## Crystals that contain cobalt: density of states near the Fermi level and maximum atomic spin moment

Calculations with PBEsol, performed in GPAW, yield the density of states near the Fermi level and maximum atomic spin moment of the 17 crystals that contain cobalt listed below.

| crystal | structure | DOS within 0.2 eV of the Fermi level (states/eV per atom) | max. spin moment of an atom (μB) |
|---|---|---|---|
| Co3GeSnS2 | R-3m | 0.60 | 0.2 |
| Ti2Al5Co | P4/mmm | 0.60 | 0.8 |
| CoNiCu2 | P3m1 | 0.67 | 1.7 |
| Fe5Co2NiPd2 | Amm2 | 0.83 | 2.8 |
| CoCu5 | C2/m | 0.84 | 1.3 |
| Fe2Co3Ni3 | Fmmm | 0.84 | 2.6 |
| TiFeCoNi | Pmm2 | 0.93 | 2.5 |
| Fe3Co3PtW | P-4m2 | 0.98 | 2.3 |
| Co5Cu | P2/m | 1.04 | 1.6 |
| Fe3Co2Pt | P-3m1 | 1.06 | 2.7 |
| Co2Pd | Immm | 1.10 | 1.8 |
| Mn3Co3Sn2 | P-4m2 | 1.14 | 2.9 |
| CoMo | R-3m | 1.19 | 0.4 |
| CoNi3 | C2/m | 1.20 | 1.7 |
| Co2CuRu | Imm2 | 1.27 | 1.4 |
| TiCo | P-3m1 | 1.35 | 1.8 |
| CoOs | CsCl type | 1.63 | 1.2 |

Within this table, the density of states near the Fermi level and the maximum atomic spin moment show no clear relation.